A table of band gaps for crystals that contain bismuth

The following table gives calculated values for the band gaps of 11 crystals that contain bismuth. The calculations were carried out in FLEUR with LDA. Before these calculations were made, the structures were relaxed with r2SCAN+rVV10. We should point out that the mean atomic mass is simply obtained from the formula and was not calculated.

| crystal | structure | band gap (eV) | mean atomic mass (u) |
|---|---|---|---|
| ScGe2BiTe5 | P3m1 | 0.659 | 115.24 |
| ScGeBi3Se7 | P3m1 | 0.606 | 108.11 |
| GeBi2Te4 | R-3m | 0.598 | 143.00 |
| GeBi2Te4 | R3m | 0.328 | 143.00 |
| Bi2Te2S | R-3m | 0.246 | 141.04 |
| Bi2Te2Se | R-3m | 0.185 | 150.43 |
| GeBi2Sb2Se7 | P3m1 | 0.155 | 107.24 |
| SnBiSbTe4 | R3m | 0.000 | 137.12 |
| Ga2GeBi2Te7 | P3m1 | 0.000 | 126.94 |
| SnBiBr | P3m1 | 0.000 | 135.86 |
| ScGe3BiTe6 | R3m | 0.000 | 112.49 |

The mean atomic mass does not follow the band gap in any clear way here. A similar band gap does not imply a similar mean atomic mass, as ScGeBi3Se7 (0.606 eV, 108.11 u) and GeBi2Te4 (R-3m) (0.598 eV, 143.00 u) show. It is useful to divide the table into two groups. For the 3 crystals that contain scandium, the mean band gap is 0.422 eV. For the other crystals it is 0.189 eV. With LDA, calculated band gaps tend to be smaller than measured values.